Below are the density, volume per atom and formation energy of 19 crystals of three elements. All values were calculated at the PET-OMAD-S level with UPET.

```
crystal           structure  density (g/cm³)  volume per atom (Å³)  formation energy (eV/atom)
Si4Sn5C7               P3m1             5.61                 14.61                        0.83
Ge3SnC4                R-3m             6.01                 13.28                        0.60
In4As3N                Amm2             5.88                 24.65                       −0.01
Ga3AsP2               P-3m1             5.56                 17.22                       −0.07
GaInSb2                Ima2             5.63                 31.55                       −0.08
ZrSi3C4                P3m1             3.96                 11.71                       −0.11
CaOs4Sb12              Im-3             9.29                 23.79                       −0.11
Pt4As7N                  R3            10.78                 16.93                       −0.28
LuMg2B6                Cmmm             5.35                  9.96                       −0.30
ReWP2                  Pmm2            12.73                 14.08                       −0.35
HfVRe                  Imma            14.11                 16.30                       −0.35
Si2PbN4              P2_1/m             5.84                 12.97                       −0.36
ZnHgS2                   Cm             6.21                 22.06                       −0.49
LiAsSe2                C2/m             4.81                 20.72                       −0.55
K4PI                   R-3m             2.04                 42.66                       −0.66
CsHgBr3    cubic perovskite             5.62                 33.86                       −1.13
HfV2N3                P-3m1             9.39                  9.50                       −1.40
Hf3NbN4               Pm-3m            12.74                 11.15                       −1.75
Lu2MgS4              spinel             5.20                 22.92                       −1.75
```

I see no clear relation between the formation energy and the density in this table. Of the crystals listed, 3 contain carbon. Their mean formation energy is 0.44 eV/atom, while the others have a mean of −0.60 eV/atom.